Calculations with PET-MAD-S 1.6 in UPET give the lattice parameter c and formation energy of the 10 crystals of space group P6_3/mcm listed in the table below. Unlike the other columns, the mean atomic mass is not calculated but follows from the formula alone.

```
crystal,c (Å),formation energy (eV/atom),mean atomic mass (u)
CuAu2Sn3,5.451,-0.056,136
Zr5CdPb3,6.013,-0.366,132
Zr5Bi4,6.111,-0.415,144
Zr5Sn4,5.960,-0.660,103
Zr5GaSn3,5.884,-0.740,98
Y5Si3Ge,6.452,-0.771,67
Zr5Sb4,5.969,-0.792,105
Zr5Si3,5.590,-0.879,68
Zr5As4,5.801,-1.155,84
Li2AgF3,5.306,-2.431,30
```

The formation energy tends to follow the mean atomic mass. Crystals whose mean atomic mass is higher mostly show a higher formation energy, though not in every case. One departure from the rule is found in Zr5Sb4, whose mean atomic mass of 105 u is higher than the 98 u of Zr5GaSn3, while its formation energy of −0.792 eV/atom is lower than the −0.740 eV/atom of Zr5GaSn3. Consider the series Zr5As4 −1.155 eV/atom, Zr5Sb4 −0.792 eV/atom, Zr5Bi4 −0.415 eV/atom. One element is replaced by the next one down its group, and each time the formation energy increases. Of all the crystals in the table, CuAu2Sn3 has the highest formation energy, −0.056 eV/atom, and Li2AgF3 the lowest, −2.431 eV/atom.